### Calculated refractive index, mean nearest-neighbour distance, birefringence and static permittivity for crystals that contain sodium

The table below lists the refractive index, mean nearest-neighbour distance, birefringence and static permittivity of 10 crystals that contain sodium, all calculated with PBE in Quantum ESPRESSO.

```
crystal,structure,long-wavelength refractive index,mean nearest-neighbour distance (Å),"birefringence, extraordinary less ordinary index",static relative permittivity
KNaTe,half-Heusler,1.979,3.3838,0.0000,7.69
CsNaSe,P4/nmm,2.027,3.2455,-0.0153,9.76
Cs2Na2TeS,P4mm,2.035,3.2288,-0.0199,10.77
Na4Br3Cl,Pm-3m,1.655,2.9826,0.0000,8.23
Na4BrCl3,Pm-3m,1.602,2.8990,0.0000,7.30
NaCl,P6_3/mmc,1.475,2.7647,0.0338,4.62
Na3LiBr4,P-43m,1.548,2.6916,0.0000,4.30
CsNaF2,R-3m,1.497,2.6328,-0.0268,11.56
Na2LiAlF6,Fm-3m,1.393,2.0188,0.0000,26.79
BaNa2MgP2O8,P-3,1.674,1.8088,-0.0069,11.17
```

- The mean nearest-neighbour distance ranges from 1.8088 Å for BaNa2MgP2O8 up to 3.3838 Å for KNaTe.
- Broadly, the crystals with a higher refractive index are the ones with a larger mean nearest-neighbour distance, though there are exceptions.
- BaNa2MgP2O8 doesn't fit that tendency. Its refractive index is higher than that of NaCl (1.674 against 1.475), yet its mean nearest-neighbour distance is smaller (1.8088 Å against 2.7647 Å).
- Cs2Na2TeS also goes against the trend when compared with KNaTe. Its refractive index is higher at 2.035 against 1.979, while its mean nearest-neighbour distance is smaller at 3.2288 Å against 3.3838 Å.
- A similar refractive index doesn't mean a similar mean nearest-neighbour distance here. Na4Br3Cl and BaNa2MgP2O8 have 1.655 and 1.674, but 2.9826 Å and 1.8088 Å.